### Calculated density, formation energy and volume per atom of crystals that contain tellurium

Each of the 8 crystals that contain tellurium below appears with its density, formation energy and volume per atom, computed with AM05 in SIESTA.

```
crystal             density (g/cm³)  formation energy (eV/atom)  volume per atom (Å³)
SnAs2Te2S2 (I-4m2)              5.6                       0.080                24.878
Mg3ZnTe3Se (R3m)                4.1                      -0.752                30.614
LiBiTe2 (I4_1/amd)              6.6                      -0.480                29.770
Mg4Te2SeS (C2/m)                4.2                      -1.055                22.700
ZnPbTe2 (P6_3mc)                5.9                      -0.181                36.922
AgTe3 (R3m)                     7.4                       0.126                27.476
Hg3Te2Se (P-3m1)               10.3                      -0.227                25.142
SrGa2Te4 (Cccm)                 5.3                      -0.764                33.021
```

For volume per atom, the extremes are ZnPbTe2 with 36.922 Å³ and Mg4Te2SeS with 22.700 Å³. In this set of crystals, the density does not follow the volume per atom in any clear way. Density equals the mean atomic mass divided by the volume per atom. With mass in u and volume in Å³, multiplying by 1.6605 gives g/cm³. Split by whether they contain selenium, the crystals give mean values of volume per atom of 26.152 Å³ for the 3 that do and 30.413 Å³ for those that do not.